# Calculated mean nearest-neighbour distance and band gap of single layers that contain carbon

Below are 11 single layers that contain carbon with their mean nearest-neighbour distance and band gap. The values come from calculations with LDA, run in GPAW.

| crystal | mean nearest-neighbour distance (Å) | band gap (eV) |
|---|---|---|
| SiC | 1.7740 | 2.52 |
| GaBCO | 1.7584 | 1.40 |
| Si5C3 | 1.8462 | 1.38 |
| NbSbC2 | 2.0668 | 0.77 |
| InBCO | 1.8610 | 0.72 |
| B4SeC2S | 1.7013 | 0.72 |
| B2SeC | 1.7234 | 0.42 |
| ScBCO | 1.8000 | 0.33 |
| B2TeC | 1.7783 | 0.00 |
| Nb2CS2 | 2.3060 | 0.00 |
| C | 1.4108 | 0.00 |

The mean nearest-neighbour distance and the band gap show no clear relation here. SiC and ScBCO nearly match in mean nearest-neighbour distance, at 1.7740 Å and 1.8000 Å. They differ clearly in band gap, at 2.52 eV and 0.33 eV.